### Computed shear modulus and band gap of crystals that contain sulfur

The table lists shear modulus and band gap for 6 crystals that contain sulfur, calculated at the PBE level with VASP.

```
crystal   structure  shear modulus (GPa)  band gap (eV)
CeS       rock salt                   52          0.000
CdHgS2        P-4m2                   16          0.222
Rb4SnS4       P-43m                    6          1.928
PdS        P4_2/mmc                   21          0.000
K8Se3S        Pm-3m                    9          2.121
CaZnCdS3       P3m1                    6          1.517
```

As a rule, though not strictly, the shear modulus falls as the band gap rises in this table. K8Se3S and CaZnCdS3 go against this tendency: K8Se3S has the larger band gap (2.121 eV against 1.517 eV), yet its shear modulus is higher (9 GPa against 6 GPa).